## Computed surface energy, ionisation energy and band gap, films that contain platinum

Included here are 7 films that contain platinum, each with its surface energy, ionisation energy and band gap. The calculations were carried out in CP2K at the PBE level.

\begin{tabular}{lrrrrr}
\hline
crystal & crystal structure & film & surface energy (J/m²) & ionisation energy (eV) & band gap (eV) \\
\hline
PtSb2(001) & Pa-3 & 6.5 Å & 0.7 & 4.7 & 0.154 \\
PtSnSe(001) & P2\_13 & 9.5 Å & 0.8 & 5.1 & 0.455 \\
NiPt3S4(110) & Pmmm & 9.0 Å & 0.7 & 5.3 & 0.244 \\
PtSnSe4(110) & Imma & 8.2 Å & 0.4 & 5.4 & 0.335 \\
PtSnS(001) & P2\_13 & 6.1 Å & 0.4 & 5.5 & 0.846 \\
K2PtF6(10-10) & P-3m1 & 10.2 Å & 0.2 & 5.8 & 2.514 \\
K2PtBr6(111) & Fm-3m & 18.3 Å & 0.1 & 6.2 & 1.264 \\
\hline
\end{tabular}

Sorting the table by surface energy shows that the ionisation energy is mostly lower where the surface energy is higher, though not in every case. One counter-example is PtSnSe(001), whose surface energy of 0.8 J/m² is higher than the 0.7 J/m² of PtSb2(001). Even so, its ionisation energy is higher, at 5.1 eV compared with 4.7 eV. At 6.2 eV, the ionisation energy of K2PtBr6(111) is the highest in the table, whereas that of PtSb2(001), at 4.7 eV, is the lowest.